Table of band gaps for crystals of space group I-42d

The table below lists the band gaps of 19 crystals of space group I-42d, calculated with HSE06@PBE in GPAW 26.7.0. The crystal structures were relaxed beforehand with r2SCAN. The mean atomic mass follows from the formula alone and is not computed.

```
crystal   band gap (eV)  mean atomic mass (u)
MgSiAs2             1.8                  50.6
SrGeH2O4            6.1                  28.3
AlAgS2              3.2                  49.7
SiO2                7.7                  20.0
Ge2SiN4             4.1                  32.8
InAlSb2             1.1                  96.3
AlInAs2             1.5                  72.9
AlAgSe2             2.3                  73.2
InAlN2              2.5                  42.5
BeSiN2              4.9                  16.3
CaGeH2O4            6.2                  22.3
BaGeH2O4            6.1                  34.5
GePbH2O4            5.2                  43.2
ZnCdTe2             1.6                 108.2
MgGeAs2             1.4                  61.7
GaAgSe2             1.3                  83.9
SnS2                2.9                  60.9
AgGaS2              2.2                  60.4
ZnSiAs2             1.8                  60.8
```

At one end of the band gap range stands SiO2 with 7.7 eV. At the other end stands InAlSb2 with 1.1 eV. As a rule, though not without exception, a crystal with a larger band gap has a lower mean atomic mass. The trend does not hold for every pair. SnS2 has the larger band gap (2.9 eV against 1.8 eV), yet its mean atomic mass is higher than that of MgSiAs2 (60.9 u against 50.6 u). The tendency fails for SrGeH2O4 and BeSiN2 too. Although the band gap of SrGeH2O4, 6.1 eV, is larger than that of BeSiN2, 4.9 eV, the mean atomic mass of SrGeH2O4, 28.3 u, is higher than that of BeSiN2, 16.3 u.